Below are 6 crystals of space group R32 that contain nitrogen. The density, lattice parameter a and formation energy shown for them are LAK results from VASP.

```
crystal,density (g/cm³),a (Å),formation energy (eV/atom)
VMo2N3,7.993,4.940,-0.66
TaV2N3,9.370,4.916,-1.25
Ta2VN3,12.139,5.036,-1.25
VW2N3,12.969,4.920,-0.56
Ta3C2N,13.952,5.256,-0.57
Ta3CN2,14.303,5.190,-0.93
```

Ta3C2N has the largest lattice parameter a here, 5.256 Å. TaV2N3 has the smallest, 4.916 Å. Put the density next to the lattice parameter a. Where the density is higher, the lattice parameter a is mostly larger as well. Not every pair follows this. For TaV2N3, the density is 9.370 g/cm³, above the 7.993 g/cm³ of VMo2N3. But the lattice parameter a of TaV2N3 is 4.916 Å, which is smaller than the 4.940 Å of VMo2N3.